We look at the volume per atom, density and minimum direct gap of 12 crystals that contain carbon. The numbers are calculated, not measured. The method is r2SCAN+rVV10, and the program is the unnamed code. The mean atomic mass is not a calculated result. It follows directly from the formula.

<table>
<tr><th>crystal</th><th>structure</th><th>volume per atom (Å³)</th><th>density (g/cm³)</th><th>mean atomic mass (u)</th><th>minimum direct gap (eV)</th></tr>
<tr><td>Te6H2C7</td><td>P-1</td><td>20.75</td><td>4.5</td><td>56.8</td><td>0.560</td></tr>
<tr><td>VSbC2</td><td>R3m</td><td>16.71</td><td>4.9</td><td>49.2</td><td>1.071</td></tr>
<tr><td>Sc2CCl2</td><td>P-3m1</td><td>18.04</td><td>3.2</td><td>34.6</td><td>1.412</td></tr>
<tr><td>HfSi6C7</td><td>R3m</td><td>11.03</td><td>4.6</td><td>30.8</td><td>1.565</td></tr>
<tr><td>H4C9N2O</td><td>C2/m</td><td>9.47</td><td>1.7</td><td>9.8</td><td>1.732</td></tr>
<tr><td>C4S3Cl4</td><td>P-1</td><td>20.36</td><td>2.1</td><td>26.0</td><td>2.032</td></tr>
<tr><td>Te3H8C16</td><td>P2_12_12_1</td><td>13.40</td><td>2.7</td><td>21.6</td><td>2.158</td></tr>
<tr><td>Se2C</td><td>Cmce</td><td>28.26</td><td>3.3</td><td>56.7</td><td>2.260</td></tr>
<tr><td>H8C16O3</td><td>P2_12_12_1</td><td>9.72</td><td>1.6</td><td>9.2</td><td>3.054</td></tr>
<tr><td>Si7GeC8</td><td>R3m</td><td>10.49</td><td>3.6</td><td>22.8</td><td>3.160</td></tr>
<tr><td>Si6GeC7</td><td>R3m</td><td>10.52</td><td>3.7</td><td>23.2</td><td>3.486</td></tr>
<tr><td>Li4TiCO6</td><td>C2</td><td>9.77</td><td>2.6</td><td>15.3</td><td>4.650</td></tr>
</table>

A larger volume per atom usually means a higher mean atomic mass in this table. The link is a tendency, not an exact one. C4S3Cl4 and VSbC2 do not fit the tendency. C4S3Cl4 has a larger volume per atom (20.36 Å³, against 16.71 Å³ for VSbC2). Its mean atomic mass is lower all the same (26.0 u, against 49.2 u). The largest volume per atom in the table is that of Se2C. The smallest is that of H4C9N2O.